Computed change in volume per atom, substitution energy and maximum gap near the Fermi level for carbon-doped crystals

Below are 8 carbon-doped crystals with their change in volume per atom, substitution energy and maximum gap near the Fermi level. All values were calculated with LDA in VASP.

| crystal | crystal structure | defect | change in volume (%) | substitution energy (eV) | max. gap near the Fermi level (eV) |
|---|---|---|---|---|---|
| Al3As2P | Imm2 | C-doped, cell of 30 atoms | -3.627 | 2.30 | 1.150 |
| GaAs | wurtzite | C-doped, cell of 36 atoms | -3.464 | 2.43 | 0.441 |
| AlGaB2N4 | P3m1 | C-doped, cell of 32 atoms | 0.421 | 4.14 | 2.616 |
| AlB5N6 | Cm | C-doped, cell of 48 atoms | 0.509 | 4.58 | 4.274 |
| BN | wurtzite | C-doped, cell of 36 atoms | 0.795 | 5.12 | 4.438 |
| GaAlN2 | P-4m2 | C-doped, cell of 32 atoms | 0.933 | 4.93 | 2.565 |
| Ga3AlN4 | P3m1 | C-doped, cell of 32 atoms | 0.973 | 5.02 | 2.249 |
| Si9Ge3N16 | P1 | C-doped, cell of 28 atoms | 1.511 | 4.31 | 3.228 |

C-doped Si9Ge3N16 has the largest change in volume per atom in the table, at 1.511 %, and C-doped Al3As2P the smallest, at -3.627 %. Broadly, the larger the change in volume per atom, the higher the substitution energy, though the rule is not strict. There are exceptions, such as C-doped Si9Ge3N16 compared with C-doped BN. The change in volume per atom is larger for C-doped Si9Ge3N16, at 1.511 % rather than 0.795 %, and yet the substitution energy is lower, at 4.31 eV rather than 5.12 eV.

These are neutral defects, and the energies are for atoms swapped with the pure elements.